**Calculated minimum optical phonon frequency and density of crystals that contain barium**

The table below lists the minimum optical phonon frequency and density of 15 crystals that contain barium, calculated with LDA in VASP 6.6.1.

```json
[
  {"crystal": "BaH2", "structure": "fluorite", "min. optical phonon at Γ (cm⁻¹)": 566.9, "density (g/cm³)": 3.9},
  {"crystal": "BaCaTi2O6", "structure": "Fm-3m", "min. optical phonon at Γ (cm⁻¹)": -145.4, "density (g/cm³)": 5.2},
  {"crystal": "BaSrTi2O6", "structure": "Fm-3m", "min. optical phonon at Γ (cm⁻¹)": -73.3, "density (g/cm³)": 5.8},
  {"crystal": "BaSrZrTiO6", "structure": "Pmm2", "min. optical phonon at Γ (cm⁻¹)": 59.0, "density (g/cm³)": 5.8},
  {"crystal": "BaSrZr2O6", "structure": "Fm-3m", "min. optical phonon at Γ (cm⁻¹)": -157.8, "density (g/cm³)": 5.9},
  {"crystal": "BaCdPF", "structure": "P4/nmm", "min. optical phonon at Γ (cm⁻¹)": 63.5, "density (g/cm³)": 6.0},
  {"crystal": "BaBiClO2", "structure": "Cmcm", "min. optical phonon at Γ (cm⁻¹)": 79.1, "density (g/cm³)": 6.6},
  {"crystal": "Ba2TiPbO6", "structure": "Amm2", "min. optical phonon at Γ (cm⁻¹)": 86.1, "density (g/cm³)": 7.4},
  {"crystal": "BaTi2PbO6", "structure": "Fm-3m", "min. optical phonon at Γ (cm⁻¹)": -125.1, "density (g/cm³)": 7.4},
  {"crystal": "Ba2HfTiO6", "structure": "Amm2", "min. optical phonon at Γ (cm⁻¹)": 99.8, "density (g/cm³)": 7.4},
  {"crystal": "Ba2TiPbO6", "structure": "P4/mmm", "min. optical phonon at Γ (cm⁻¹)": -294.2, "density (g/cm³)": 7.4},
  {"crystal": "Ba2TaAlO6", "structure": "P4/mmm", "min. optical phonon at Γ (cm⁻¹)": 111.7, "density (g/cm³)": 7.7},
  {"crystal": "BaCaHf2O6", "structure": "Amm2", "min. optical phonon at Γ (cm⁻¹)": -98.4, "density (g/cm³)": 7.7},
  {"crystal": "BaSrHf2O6", "structure": "Fm-3m", "min. optical phonon at Γ (cm⁻¹)": -140.5, "density (g/cm³)": 8.2},
  {"crystal": "BaPd5", "structure": "P6/mmm", "min. optical phonon at Γ (cm⁻¹)": 62.7, "density (g/cm³)": 10.1}
]
```

Start with the extremes: the minimum optical phonon frequency is highest for BaH2, at 566.9 cm⁻¹, and lowest for Ba2TiPbO6 (P4/mmm), at -294.2 cm⁻¹. Knowing the density of a crystal here tells you little about its minimum optical phonon frequency.

Compare BaSrTi2O6 -73.3 cm⁻¹, BaSrZr2O6 -157.8 cm⁻¹, BaSrHf2O6 -140.5 cm⁻¹: one element moves down its group, yet the minimum optical phonon frequency changes direction along the way. The 12 crystals that contain oxygen have a mean minimum optical phonon frequency of -49.9 cm⁻¹, the others one of 231.0 cm⁻¹. Read any negative frequency in the table as an imaginary frequency. It tells you the structure is not stable in this form.